**Table of lattice parameter c, elastic constant C11 and volume per atom for crystals of the NiAs type**

The table below lists the lattice parameter c, elastic constant C11 and volume per atom of 9 crystals of the NiAs type, all calculated with MACE-MPA-0 in MACE 0.3.16.

```
crystal,c (Å),C11 (GPa),volume per atom (Å³)
NiSb,5.168,185.60,17.749
AlRu,7.758,250.33,13.954
PdSb,5.596,134.08,21.145
NiSe,5.256,137.59,15.590
SmGd,11.609,73.82,33.147
NiPd,8.482,262.21,13.392
NbPt,5.375,166.68,19.195
PtBi,5.588,127.29,23.626
NbSe,7.150,240.20,17.567
```

SmGd has the largest volume per atom in the table at 33.147 Å³, and NiPd the smallest at 13.392 Å³. As a rule, though with exceptions, the volume per atom is smaller where the elastic constant C11 is higher. This does not hold for NiSb and NiSe, though: the elastic constant C11 of NiSb is higher (185.60 GPa compared with 137.59 GPa), yet its volume per atom is larger than that of NiSe (17.749 Å³ compared with 15.590 Å³). 3 of the crystals contain nickel. Their volume per atom averages 15.577 Å³, while the others come to 21.439 Å³.